This table contains maximum gap near the Fermi level and substitution energy of 15 point defects in crystals that contain zirconium, computed at the PBE level with SIESTA.

| crystal | crystal structure | defect | max. gap near the Fermi level (eV) | substitution energy (eV) |
|---|---|---|---|---|
| ZrSi5N8 | I-4 | Bi-doped, cell of 28 atoms | 1.625 | 5.467 |
| Sr2ZrHfO6 | I4/m | N-doped, cell of 30 atoms | 2.848 | 5.227 |
| Zr3HfO8 | I-42m | N-doped, cell of 24 atoms | 2.661 | 5.157 |
| ZrSiC2 | P6_3mc | Bi-doped, cell of 32 atoms | 0.235 | 4.782 |
| ZrO2 | P2_1/c | S-doped, cell of 24 atoms | 3.144 | 4.246 |
| Y4ZrHfO10 | Amm2 | Ca-doped, cell of 32 atoms | 4.491 | 3.870 |
| ZrHfSi2O8 | I-4 | Ge-doped, cell of 24 atoms | 4.119 | 3.405 |
| ZrHfO4 | Cmmm | Sc-doped, cell of 24 atoms | 3.548 | 2.377 |
| Zr3HfS8 | Pm | Ta-doped, cell of 24 atoms | 0.937 | 2.350 |
| BaZrO3 | I4/mcm | Sc-doped, cell of 30 atoms | 3.077 | 2.226 |
| Ca2ZrHfS6 | R3 | Se-doped, cell of 30 atoms | 1.467 | 0.364 |
| Ba3Zr2HfO9 | P4/mmm | Sr-doped, cell of 30 atoms | 3.287 | 0.191 |
| BaZr2PbO6 | Pmm2 | Sr-doped, cell of 40 atoms | 3.256 | 0.180 |
| Zr3Ge3N8 | R3 | O-doped, cell of 28 atoms | 0.597 | -1.505 |
| ZrFe2PbO6 | R3 | Ba-doped, cell of 40 atoms | 0.963 | -4.015 |

The maximum gap near the Fermi level ranges from 0.235 eV for Bi-doped ZrSiC2 to 4.491 eV for Ca-doped Y4ZrHfO10. Within this set, the maximum gap near the Fermi level and the substitution energy vary without a clear connection. Averaged over the 10 crystals that contain oxygen, the maximum gap near the Fermi level is 3.139 eV. The remaining crystals average 0.972 eV.